For 8 point defects in crystals that contain germanium, the table gives the distance to the site's neighbours and change in volume per atom. The values come from calculations with PBEsol, carried out in VASP.

| crystal | crystal structure | defect | mean distance to neighbours (Å) | change in volume (%) |
|---|---|---|---|---|
| SiGe | R3m | 14.3% P | 2.3448 | -1.79 |
| Si5Ge3Sn2 | R3m | 16.7% Sb | 2.5799 | -0.11 |
| Si13Ge3 | Cm | Ga-doped, cell of 32 atoms | 2.4003 | 0.38 |
| SiGeN2O | Cm | F-doped, cell of 30 atoms | 1.8231 | 1.82 |
| Co8Si7Ge | R3 | Pt-doped, cell of 32 atoms | 2.6011 | 2.02 |
| GeNi2O4 | spinel | Sb-doped, cell of 28 atoms | 2.0067 | 3.47 |
| ZnCu2GeSe4 | I-42m | Pb-doped, cell of 32 atoms | 2.8416 | 5.21 |
| Si5GeN8 | I-4 | Bi-doped, cell of 28 atoms | 2.1888 | 6.01 |

Sorting the crystals by distance to the site's neighbours leaves their changes in volume per atom without a recognizable pattern. The distance to the site's neighbours is largest for Pb-doped ZnCu2GeSe4 (2.8416 Å). It is smallest for F-doped SiGeN2O (1.8231 Å).